**A table of volume per atom, width of the top valence band, band gap and density for crystals that contain silicon**

I calculated the volume per atom, width of the top valence band, band gap and density of 9 crystals that contain silicon with PBE, using the unnamed code, and the values are collected below.

| crystal | volume per atom (Å³) | top valence band width (eV) | band gap (eV) | density (g/cm³) |
|---|---|---|---|---|
| Mg2Si (Fm-3m) | 21.49 | 2.6 | 0.2 | 2.0 |
| SiS2 (I-42d) | 23.20 | 0.6 | 3.3 | 2.2 |
| CaAlSiH (P3m1) | 17.46 | 2.1 | 0.4 | 2.3 |
| SiO2 (P6_222) | 14.01 | 0.6 | 5.5 | 2.4 |
| SiO2 (P3_221) | 13.36 | 0.6 | 5.7 | 2.5 |
| SiC (Pnma) | 11.99 | 2.1 | 2.5 | 2.8 |
| Si3N4 (P6_3/m) | 10.63 | 1.3 | 4.2 | 3.1 |
| ZnSiP2 (chalcopyrite) | 19.34 | 1.2 | 1.4 | 3.3 |
| CdSiP2 (chalcopyrite) | 21.67 | 0.8 | 1.4 | 3.9 |

In general, where the band gap is larger, the width of the top valence band tends to be smaller. One exception is Si3N4: its band gap is larger than that of CdSiP2 (4.2 eV against 1.4 eV), yet its width of the top valence band is larger (1.3 eV against 0.8 eV).